Each of the 7 crystals of two elements in the table has its mean nearest-neighbour distance, elastic constant C12 and elastic constant C13 listed, as calculated with r2SCAN+rVV10 in the unnamed plane-wave code.

```
crystal  structure  mean nearest-neighbour distance (Å)  C12 (GPa)  C13 (GPa)
Bi5Sb3         R3m                               3.0017      28.72       24.1
InTe      P6_3/mmc                               2.8123      17.87        9.6
CoCl2         R-3m                               2.4279      30.24       10.2
GaP       P6_3/mmc                               2.2389      97.71        1.4
Sc2O3         R-3c                               2.0603     163.98      122.2
TaB2      P6_3/mmc                               1.9526     128.16      144.2
GaN          P-6m2                               1.8452     246.38       24.9
```

No crystal here exceeds the mean nearest-neighbour distance of Bi5Sb3, which is 3.0017 Å, and none falls below that of GaN, which is 1.8452 Å. The elastic constant C12 and the mean nearest-neighbour distance tend to move in opposite directions: a higher elastic constant C12 usually comes with a smaller mean nearest-neighbour distance. Bi5Sb3 and InTe go against this. The elastic constant C12 is 28.72 GPa for Bi5Sb3 and 17.87 GPa for InTe, while the mean nearest-neighbour distance is 3.0017 Å for Bi5Sb3 and 2.8123 Å for InTe, so Bi5Sb3 has the larger mean nearest-neighbour distance despite its higher elastic constant C12.